Table of lattice parameter a, density of states near the Fermi level and density for crystals of the CsCl type that contain palladium

For 9 crystals of the CsCl type that contain palladium we computed the lattice parameter a, density of states near the Fermi level and density at the SCAN level in VASP 6.6.1. The results are given in the following table. The mean atomic mass in the table comes straight from the formula, not from the calculations.

```
crystal   a (Å)  DOS within 0.2 eV of the Fermi level (states/eV per atom)  density (g/cm³)  mean atomic mass (u)
ZrPd     3.3244                                                      0.998              8.9                 98.82
CaPd     3.4961                                                      0.337              5.7                 73.25
TaPd     3.1930                                                      1.206             14.7                143.69
AlPd     3.0321                                                      0.298              7.9                 66.70
HfPd     3.2770                                                      0.787             13.4                142.46
CuPd     2.9655                                                      0.901             10.8                 84.98
MgPd     3.1269                                                      0.434              7.1                 65.36
MnPd     3.1042                                                      0.504              9.0                 80.68
TiPd     3.1463                                                      1.352              8.2                 77.14
```

The density of states near the Fermi level is highest for TiPd (1.352 states/eV per atom) and lowest for AlPd (0.298 states/eV per atom). As a rule of thumb for this table, the higher the density of states near the Fermi level, the higher the mean atomic mass, although the trend is not strict. For TiPd against HfPd it works the other way: the higher density of states near the Fermi level belongs to TiPd (1.352 states/eV per atom against 0.787 states/eV per atom), but the mean atomic mass of TiPd is lower (77.14 u against 142.46 u).